**Crystals that contain antimony: density, mean nearest-neighbour distance, formation energy and density of states near the Fermi level**

Listed below are 10 crystals that contain antimony with their density, mean nearest-neighbour distance, formation energy and density of states near the Fermi level. These are calculated values, obtained with PBE+D3(BJ) in VASP. Calculations of this kind do not show whether all of these crystals can actually be made, and some of them exist only on paper.

```
crystal            density (g/cm³)  mean nearest-neighbour distance (Å)  formation energy (eV/atom)  DOS within 0.2 eV of the Fermi level (states/eV per atom)
VSbP2Br2 (P-6m2)               4.7                                 2.64                     -0.2690                                                      0.565
B2SbN (Cmm2)                   4.4                                 1.63                      0.6393                                                      0.236
NbSbCl (R3m)                   6.2                                 2.66                     -0.5340                                                      0.510
GaCuSb2Se5 (P3m1)              6.4                                 2.70                     -0.2635                                                      0.205
GaSbTe3 (R3m)                  6.7                                 2.90                     -0.1446                                                      0.328
SnSb2P2I2 (R3m)                6.0                                 2.87                     -0.0484                                                      0.558
TaBi2SbF2 (P-6m2)             10.4                                 2.80                     -0.6790                                                      0.370
Ga3SbTe6 (R3m)                 6.7                                 2.84                     -0.1634                                                      0.410
MgSiSb2 (R3m)                  4.0                                 2.61                      0.1509                                                      0.331
CuSbS2 (Pmn2_1)                5.1                                 2.40                     -0.2553                                                      0.089
```

In the table, TaBi2SbF2 has the highest density and MgSiSb2 the lowest density, with values of 10.4 g/cm³ and 4.0 g/cm³ respectively. The mean nearest-neighbour distance and the density tend to rise together: crystals with a larger mean nearest-neighbour distance mostly show a higher density.

For SnSb2P2I2 and GaCuSb2Se5 the tendency is reversed. The mean nearest-neighbour distance is 2.87 Å for SnSb2P2I2 and 2.70 Å for GaCuSb2Se5, while the density is 6.0 g/cm³ and 6.4 g/cm³, so that the density of SnSb2P2I2 is lower despite its larger mean nearest-neighbour distance. TaBi2SbF2 and Ga3SbTe6 have nearly the same mean nearest-neighbour distance (2.80 Å and 2.84 Å) but clearly different values of density (10.4 g/cm³ and 6.7 g/cm³).